This table gives elastic constant C33, mean nearest-neighbour distance and elastic constant C13 for 14 crystals that contain nitrogen. None of these values are measured. They come from MACE-MPA-0+D3(BJ) calculations carried out in MACE.

```json
[
  {"crystal": "B2PN (P-6m2)", "C33 (GPa)": 113.67, "mean nearest-neighbour distance (Å)": 1.65, "C13 (GPa)": -13.71},
  {"crystal": "Cs2Zn3SeN2 (P6/mmm)", "C33 (GPa)": 38.02, "mean nearest-neighbour distance (Å)": 2.42, "C13 (GPa)": -0.58},
  {"crystal": "SiPbN2 (P3m1)", "C33 (GPa)": 19.42, "mean nearest-neighbour distance (Å)": 1.89, "C13 (GPa)": 7.04},
  {"crystal": "Al2PN (P-6m2)", "C33 (GPa)": 117.33, "mean nearest-neighbour distance (Å)": 2.10, "C13 (GPa)": 15.63},
  {"crystal": "Hf2BrN2Cl (R3m)", "C33 (GPa)": 39.99, "mean nearest-neighbour distance (Å)": 2.35, "C13 (GPa)": 16.93},
  {"crystal": "SiGeN2 (P3m1)", "C33 (GPa)": 65.30, "mean nearest-neighbour distance (Å)": 1.81, "C13 (GPa)": 18.16},
  {"crystal": "BaSiN2 (P3m1)", "C33 (GPa)": 207.81, "mean nearest-neighbour distance (Å)": 1.94, "C13 (GPa)": 28.94},
  {"crystal": "ScInN2 (R3m)", "C33 (GPa)": 191.19, "mean nearest-neighbour distance (Å)": 2.11, "C13 (GPa)": 84.45},
  {"crystal": "Y2ScInN4 (R3m)", "C33 (GPa)": 306.99, "mean nearest-neighbour distance (Å)": 2.35, "C13 (GPa)": 91.21},
  {"crystal": "Hf3Si3N8 (P-6)", "C33 (GPa)": 271.39, "mean nearest-neighbour distance (Å)": 1.82, "C13 (GPa)": 98.92},
  {"crystal": "LuAl2CNO (R-3m)", "C33 (GPa)": 286.46, "mean nearest-neighbour distance (Å)": 1.98, "C13 (GPa)": 103.90},
  {"crystal": "HfSi5N8 (R-3m)", "C33 (GPa)": 615.14, "mean nearest-neighbour distance (Å)": 1.84, "C13 (GPa)": 120.39},
  {"crystal": "YAlN2 (P-4m2)", "C33 (GPa)": 123.46, "mean nearest-neighbour distance (Å)": 2.02, "C13 (GPa)": 129.73},
  {"crystal": "SiGe5N8 (I-4)", "C33 (GPa)": 276.76, "mean nearest-neighbour distance (Å)": 1.81, "C13 (GPa)": 155.67}
]
```

The elastic constant C33 ranges from 19.42 GPa for SiPbN2 to 615.14 GPa for HfSi5N8. Crystals with a higher elastic constant C33 mostly have a higher elastic constant C13 as well, though this is a tendency and not a strict rule. The trend does not hold for Y2ScInN4 and YAlN2. The elastic constant C33 is 306.99 GPa for Y2ScInN4 and 123.46 GPa for YAlN2, while the elastic constant C13 is 91.21 GPa and 129.73 GPa respectively, so the elastic constant C13 of Y2ScInN4 is lower. The same kind of deviation appears when B2PN is compared with SiPbN2. The elastic constant C33 is higher for B2PN than for SiPbN2, at 113.67 GPa and 19.42 GPa respectively, whereas the elastic constant C13 is lower for B2PN than for SiPbN2, at -13.71 GPa against 7.04 GPa. Of the crystals in the table, 3 contain hafnium. Their mean elastic constant C33 is 308.84 GPa, while the others average 158.76 GPa.